Density and mean nearest-neighbour distance of crystals that contain selenium

Below are 16 crystals that contain selenium with their density and mean nearest-neighbour distance, calculated with PBE using SIESTA. Unlike the other columns, the mean atomic mass needs no calculation. The formula gives it. A calculation like this says nothing about whether each crystal can be made. A few of them are known only on paper.

| crystal | structure | density (g/cm³) | mean nearest-neighbour distance (Å) | mean atomic mass (u) |
|---|---|---|---|---|
| Pb8TeSe6S | P2/m | 7.701 | 3.1148 | 143 |
| In3Au5Se4 | C2/m | 8.327 | 2.6594 | 137 |
| Hg4Se3S | Cm | 7.456 | 2.6593 | 134 |
| HgPb4SeS4 | Cm | 7.462 | 2.7848 | 124 |
| Cd2TeSe | P-3m1 | 6.821 | 2.9494 | 108 |
| BaZnTeSe | R3m | 5.646 | 2.9624 | 102 |
| ZrHfSe4 | I-4m2 | 6.052 | 2.6615 | 98 |
| Zn4Te3Se | I-42m | 5.244 | 2.5888 | 90 |
| Ag3PSe3 | R3c | 5.773 | 2.4633 | 84 |
| Zn8Te5Se2S | Pm | 5.104 | 2.5443 | 84 |
| HfSi2SnSe8 | Pmmm | 5.416 | 2.5467 | 82 |
| Cu2ZnSnSe4 | I-4 | 5.364 | 2.4756 | 78 |
| BaBeSe2 | P3m1 | 4.199 | 2.4936 | 76 |
| Ge2SeS | R-3m | 4.854 | 2.7786 | 64 |
| Zn2SeS | Ima2 | 4.620 | 2.3840 | 60 |
| Zn4SeS3 | P-43m | 4.339 | 2.3741 | 55 |

Crystals with a larger mean nearest-neighbour distance tend to have a higher mean atomic mass as well. Ge2SeS and Ag3PSe3 go against this. Ge2SeS has the larger mean nearest-neighbour distance (2.7786 Å against 2.4633 Å), yet its mean atomic mass is lower (64 u against 84 u).

Another exception is BaZnTeSe compared with In3Au5Se4. Its mean nearest-neighbour distance is larger, 2.9624 Å against 2.6594 Å. Its mean atomic mass, at 102 u, is nonetheless lower than that of In3Au5Se4, at 137 u. Pb8TeSe6S has the largest mean nearest-neighbour distance in the table, at 3.1148 Å. Zn4SeS3 has the smallest mean nearest-neighbour distance, at 2.3741 Å. Hg4Se3S and ZrHfSe4 have nearly the same mean nearest-neighbour distance (2.6593 Å and 2.6615 Å) but clearly different mean atomic mass (134 u and 98 u).